We calculated the formation energy, band gap and effective electron mass of 9 crystals of three elements with PBEsol, using Quantum ESPRESSO 7.5, and list them in the following table. The listed mean atomic mass derives from composition alone, not from the calculations.

```
crystal            formation energy (eV/atom)  band gap (eV)  mean atomic mass (u)  electron mass (mₑ)
Sc2AlN3 (Imm2)                         -1.578          2.300                    26               0.907
Ca2PH (P3m1)                           -0.836          1.484                    28               1.155
MgZnO2 (I4_1/amd)                      -2.081          1.919                    30               0.274
Zr3HfO8 (Amm2)                         -3.542          4.094                    48               0.796
Zr2HfO6 (I4/mmm)                       -3.534          3.419                    51               0.837
FeAsS (P2_1/c)                         -0.594          0.822                    54               2.812
Ge3PbS4 (Cm)                           -0.351          0.467                    69               0.219
Cd3Se2S (I-4m2)                        -0.576          0.576                    88               0.063
Zn3Te2Se (Imm2)                        -0.470          1.036                    88               0.085
```

Across the table, a larger effective electron mass generally occurs with a lower mean atomic mass. The trend does not hold for FeAsS and MgZnO2, among others: FeAsS has the larger effective electron mass of the two (2.812 mₑ against 0.274 mₑ) but a higher mean atomic mass (54 u against 30 u). Of all entries, FeAsS has the largest effective electron mass, at 2.812 mₑ, and Cd3Se2S the smallest effective electron mass, at 0.063 mₑ.